We start from a table of 10 crystals of three elements. For each one it gives the maximum zone-centre phonon frequency without LO shift, minimum optical phonon frequency and volume per atom, as calculated with MACE-MPA-0 in MACE.

| crystal | max. phonon at Γ, no LO shift (cm⁻¹) | min. optical phonon at Γ (cm⁻¹) | volume per atom (Å³) |
|---|---|---|---|
| LaTaTe4 (Cmc2_1) | 174.67 | 14.21 | 32.337 |
| MnSnSe3 (R3) | 192.08 | 52.57 | 24.852 |
| In5Cu6Ag (P3m1) | 203.01 | 12.39 | 18.459 |
| CrGaF5 (Immm) | 568.64 | -85.17 | 13.589 |
| TiZn2Co (Heusler) | 251.52 | 104.23 | 13.432 |
| NbVNi6 (C2/m) | 247.62 | 133.98 | 11.991 |
| TiNbCo6 (P4/mmm) | 274.99 | 145.00 | 11.924 |
| TaW2N3 (Amm2) | 520.27 | 103.75 | 10.176 |
| Ti3CN2 (P2_1/m) | 646.17 | 163.57 | 9.708 |
| TiGe2O6 (I4/mmm) | 625.21 | -157.11 | 9.287 |

- Looking down the volume per atom column, the largest value belongs to LaTaTe4 (32.337 Å³) and the smallest to TiGe2O6 (9.287 Å³).
- On the whole, the maximum zone-centre phonon frequency without LO shift decreases as the volume per atom increases.
- Not every pair follows this. Although CrGaF5 has a larger volume per atom than NbVNi6 (13.589 Å³ against 11.991 Å³), its maximum zone-centre phonon frequency without LO shift is higher (568.64 cm⁻¹ against 247.62 cm⁻¹).
- The volume per atom is 13.589 Å³ for CrGaF5 and 13.432 Å³ for TiZn2Co, nearly the same. The maximum zone-centre phonon frequency without LO shift, however, is 568.64 cm⁻¹ for the first and 251.52 cm⁻¹ for the second.

A word on reading the table: the phonon frequencies shown as negative are imaginary frequencies. They show that this form of the structure is not stable.